The 8 crystals that contain strontium in the table below are compared by their bulk modulus, shear modulus and formation energy, which were computed with MACE at the MACE-MPA-0 level.

```
crystal       structure  bulk modulus (GPa)  shear modulus (GPa)  formation energy (eV/atom)
Sr3HfTa2O9         Cmmm               167.7                 73.8                       −3.17
SrCaMg4          P6_3mc                27.8                 17.0                       −0.11
SrGaIn             Pnma                35.1                 20.8                       −0.47
SrHfZn2          P4/mmm                49.5                 31.9                       −0.10
Sr8Au5Pt3As8       Amm2                62.7                 33.7                       −0.97
Ba2SrZrSn2O9       P3m1               137.1                 82.3                       −2.69
SrPd2AsP           I4mm                82.1                 29.4                       −0.79
BaSr2Hf3O9       P4/mmm               162.1                 98.0                       −3.52
```

The bulk modulus and the formation energy appear to be inversely linked, since a higher bulk modulus generally comes with a lower formation energy in this set. One exception can be seen when comparing Sr3HfTa2O9 with BaSr2Hf3O9. Although Sr3HfTa2O9 has the higher bulk modulus (167.7 GPa against 162.1 GPa), its formation energy of −3.17 eV/atom is higher than that of BaSr2Hf3O9, which is −3.52 eV/atom. The two ends of the range of bulk modulus are Sr3HfTa2O9, with the highest bulk modulus of 167.7 GPa, and SrCaMg4, with the lowest bulk modulus of 27.8 GPa.